The table below has 7 point defects in crystals that contain oxygen in it. The columns are maximum gap near the Fermi level and maximum atomic spin moment. None of it is measured. It all comes from LDA runs in GPAW 26.7.0. One thing to know: the crystal structures came from an earlier relaxation with rev-vdW-DF2.

```
crystal  crystal structure                                                              defect  max. gap near the Fermi level (eV)  max. spin moment of an atom (μB)
MgSnO3                 R3m  Al-doped, +2% biaxial strain in the (0001) plane, cell of 35 atoms                                0.47                               0.1
NiH2O2               P-3m1                  16.7% N, +0.75% biaxial strain in the (0001) plane                                0.55                               1.3
MoO3                P2_1/m                                                             16.7% N                                0.76                               0.3
ZnPb2O3               P4mm                                                              25% In                                0.91                               0.2
PbO                 P4/nmm                                          Ga-doped, cell of 32 atoms                                1.16                               0.2
Bi2SeO5               Aem2                                          Ge-doped, cell of 32 atoms                                1.33                               0.2
PbHClO                Pnma                                          Sb-doped, cell of 32 atoms                                2.21                               0.3
```

Which crystal has the largest maximum gap near the Fermi level? That's Sb-doped PbHClO, at 2.21 eV. The smallest belongs to Al-doped MgSnO3, at 0.47 eV. Sort by the maximum atomic spin moment and look at the maximum gap near the Fermi level. It jumps around. No clear relation.